All values in the table below are results of calculations with PBEsol in GPAW 26.7.0. They give the elastic constant C11, transverse speed of sound, volume per atom and effective electron mass of 13 crystals that contain scandium.

```
crystal	structure	C11 (GPa)	transverse speed of sound (km/s)	volume per atom (Å³)	electron mass (mₑ)
ScInO3	P3m1	276.5	2.6	11.639	0.3
Y2ScAlO6	R-3	336.7	3.9	11.254	0.8
LuScAl2O6	P-3m1	304.4	4.2	10.844	0.4
Cs2NaScCl6	Fm-3m	45.1	2.0	28.176	2.6
Lu2YScO6	R3	282.8	3.3	14.001	0.5
ScAlP2	P-4m2	113.6	2.1	22.927	0.5
ScInN2	P-4m2	233.7	2.9	14.760	0.3
ScTaO4	I-4m2	399.8	3.0	13.086	0.5
ScTaSi2O8	I-4m2	418.9	4.5	10.428	1.6
ScInN2	R3m	231.8	2.9	14.755	0.2
ScInN2	P4/mmm	379.1	4.3	11.880	0.1
ScIn2N3	P-3m1	369.9	3.9	12.035	0.2
ScInN2	R-3m	389.8	4.1	11.812	0.7
```

The transverse speed of sound ranges from 2.0 km/s for Cs2NaScCl6 to 4.5 km/s for ScTaSi2O8. A higher transverse speed of sound goes, as a rule, with a higher elastic constant C11. Of LuScAl2O6 and ScTaO4, it is LuScAl2O6 that has the higher transverse speed of sound (4.2 km/s, against 3.0 km/s for ScTaO4). Its elastic constant C11, however, is lower: 304.4 GPa against 399.8 GPa.